# Computed longitudinal speed of sound, Poisson's ratio and formation energy for a set of crystals of three elements

Each of the 16 crystals of three elements in this table has its longitudinal speed of sound, Poisson's ratio and formation energy from an HSE06 calculation run in the unnamed plane-wave code.

| crystal | structure | longitudinal speed of sound (km/s) | Poisson's ratio | formation energy (eV/atom) |
|---|---|---|---|---|
| MnZnF6 | Fm-3m | 6.326 | 0.33 | −2.4546 |
| Ti2N2O | Cmc2_1 | 7.370 | 0.37 | −1.9694 |
| Ba3GaO | Pm-3m | 3.256 | 0.31 | −1.1673 |
| Cd2SeO | P-4m2 | 3.865 | 0.39 | −0.8205 |
| TiNiGe | half-Heusler | 6.559 | 0.26 | −0.7705 |
| Mg2Sc6O | Fm-3m | 6.554 | 0.21 | −0.6667 |
| ZnAl2Te4 | P-42m | 3.694 | 0.25 | −0.5972 |
| AlGaSe5 | I-4 | 3.285 | 0.10 | −0.5421 |
| ZrCuN2 | P3m1 | 6.179 | 0.39 | −0.4709 |
| CoPtSi | half-Heusler | 5.417 | 0.33 | −0.4413 |
| W2Si3Ge | Amm2 | 6.883 | 0.16 | −0.2443 |
| Ti3Co4Pt | R-3m | 5.882 | 0.34 | −0.2058 |
| InNiSn | I4/mmm | 4.242 | 0.28 | −0.1792 |
| InNi2Au | P4/mmm | 4.425 | 0.32 | −0.1171 |
| TaAlCu2 | P4/mmm | 5.090 | 0.28 | −0.0883 |
| Ge5SnN8 | Pm | 7.191 | 0.32 | 0.0188 |

In this table, Poisson's ratio and formation energy show no clear relation. Among the 4 crystals that contain oxygen, the mean formation energy is −1.1560 eV/atom, compared with −0.5077 eV/atom among the others. Across the table, formation energies run from −2.4546 eV/atom for MnZnF6 to 0.0188 eV/atom for Ge5SnN8.